## Product of resistivity and mean free path and volume per atom across crystals that contain palladium

The table below covers 8 crystals that contain palladium. The product of resistivity and mean free path and volume per atom in it were calculated with r2SCAN, using the unnamed code.

| crystal | structure | resistivity × mean free path (×10⁻¹⁶ Ω m²) | volume per atom (Å³) |
|---|---|---|---|
| CuPd2Sb | P3m1 | 14.02 | 16.97 |
| Ag3Pd | Cu3Au type | 9.99 | 16.60 |
| AuPd2SnSb | P3m1 | 13.28 | 19.81 |
| Cu2Pd | I4/mmm | 10.07 | 12.63 |
| PdRh2 | Immm | 4.43 | 14.10 |
| AuPd3 | I4/mmm | 7.98 | 15.55 |
| SrPd2 | cubic Laves | 31.43 | 20.20 |
| YPd2Si2 | I4/mmm | 11.33 | 16.96 |

A crystal with a larger product of resistivity and mean free path here usually also has a larger volume per atom, though it isn't a strict rule. Against the trend, Cu2Pd has a larger product of resistivity and mean free path than AuPd3, 10.07 ×10⁻¹⁶ Ω m² against 7.98 ×10⁻¹⁶ Ω m², and a volume per atom that is smaller, 12.63 Å³ against 15.55 Å³. So two crystals can match in product of resistivity and mean free path and still differ in volume per atom: Ag3Pd and Cu2Pd have 9.99 ×10⁻¹⁶ Ω m² and 10.07 ×10⁻¹⁶ Ω m², but 16.60 Å³ and 12.63 Å³.